Calculated elastic constant C33, density and elastic constant C44 of crystals that contain oxygen

This table summarises the elastic constant C33, density and elastic constant C44 of 14 crystals that contain oxygen. The values are not measured but were calculated with SevenNet-l3i5 in SevenNet.

| crystal | C33 (GPa) | density (g/cm³) | C44 (GPa) |
|---|---|---|---|
| Ca6SiGeO2 (P4/mmm) | 119.72 | 2.93 | 37.9 |
| Sr2TaRuO6 (P4/mmm) | 271.17 | 7.02 | 54.4 |
| Ba3Zr2HfO9 (P-3m1) | 260.80 | 6.67 | 99.1 |
| InFeO3 (R3c) | 205.68 | 6.16 | 58.6 |
| VMnB2O6 (R-3) | 150.84 | 3.82 | 47.7 |
| ThSeO (P4/nmm) | 120.66 | 9.35 | 44.9 |
| CaZnCd2O4 (P3m1) | 130.52 | 5.08 | 17.4 |
| Al2SnPbO6 (P-3m1) | 219.95 | 6.32 | 78.3 |
| GaAgO2 (R-3m) | 389.13 | 6.93 | 15.9 |
| LaTiAl2O6 (P-3m1) | 276.67 | 4.83 | 109.1 |
| ZrHfGe2O8 (I-4m2) | 421.16 | 6.26 | 79.9 |
| Zn3Ga2O6 (R3m) | 262.05 | 5.63 | 44.5 |
| SnPbBi2O6 (R-3) | 97.34 | 8.23 | 29.0 |
| Ba2SrZr2Nb2O12 (R-3m) | 254.64 | 5.40 | 108.2 |

At the extremes of the table are ThSeO, whose density of 9.35 g/cm³ is the highest density listed, and Ca6SiGeO2, whose density of 2.93 g/cm³ is the lowest density. Comparing the elastic constant C44 with the density across the table reveals no consistent pattern. ThSeO and Zn3Ga2O6 have nearly the same elastic constant C44, 44.9 GPa and 44.5 GPa, yet clearly different values of density, 9.35 g/cm³ and 5.63 g/cm³. Whether all of these crystals can actually be made is not something calculations of this kind reveal, and several exist only on paper.